For 7 point defects in crystals that contain antimony we calculated distance to the site's neighbours, change in volume per atom and density of states near the Fermi level with PBEsol, using VASP, and collected the results in the table.

| crystal | crystal structure | defect | mean distance to neighbours (Å) | change in volume (%) | DOS within 0.4 eV of the Fermi level (states/eV per atom) |
|---|---|---|---|---|---|
| NiCuSb2 | P-3m1 | 11.1% Al | 2.7003 | 1.98 | 0.40 |
| Sb | R-3m | 12.5% Pb, −1% biaxial strain in the (0001) plane | 3.1070 | 1.14 | 0.35 |
| Ag3Sb | Pmm2 | 8.33% Zn, −0.5% biaxial strain in the (001) plane | 2.9878 | 0.29 | 0.29 |
| Ti4Sb3 | I-43d | Cd-doped, cell of 28 atoms | 2.8629 | -0.25 | 0.87 |
| GaInSbP | P3m1 | 11.1% Si | 2.4894 | -0.49 | 0.17 |
| Cu2Sb | P4/nmm | Ni-doped, cell of 24 atoms | 2.6329 | -0.94 | 0.32 |
| Ga2SbAs | R3m | Si-doped, cell of 32 atoms | 2.3855 | -2.17 | 0.12 |

The distance to the site's neighbours and the change in volume per atom tend to rise together: a larger distance to the site's neighbours usually comes with a larger change in volume per atom. The tendency does not hold for Ag3Sb with 8.33% Zn and NiCuSb2 with 11.1% Al. The distance to the site's neighbours of Ag3Sb with 8.33% Zn is larger, at 2.9878 Å against 2.7003 Å, but its change in volume per atom is smaller: 0.29 % against 1.98 %.